### Calculated band gaps of crystals of space group I4mm that contain tin

For 6 crystals of space group I4mm that contain tin, the table gives band gaps. The values come from r2SCAN+rVV10 calculations that I run in VASP. For the structures, I rely on relaxations done with rev-vdW-DF2 before the present calculations. No calculation goes into the mean atomic mass. The formula fixes it.

```
crystal    mean atomic mass (u)  band gap (eV)
InCuSn                       99          0.000
CdGe2SnO4                    55          0.328
ZnCuSn6O8                    61          0.000
ZnGe2SnO4                    49          0.862
MgGe2SnO4                    44          1.056
SnPb4Se4S                   130          0.183
```

The crystals that contain germanium (3 of them) have a mean band gap of 0.749 eV, the others one of 0.061 eV. Crystals with a larger band gap mostly have a lower mean atomic mass, though not without exception. Against this tendency, SnPb4Se4S has a larger band gap than ZnCuSn6O8 (0.183 eV against 0.000 eV) and yet a higher mean atomic mass (130 u against 61 u).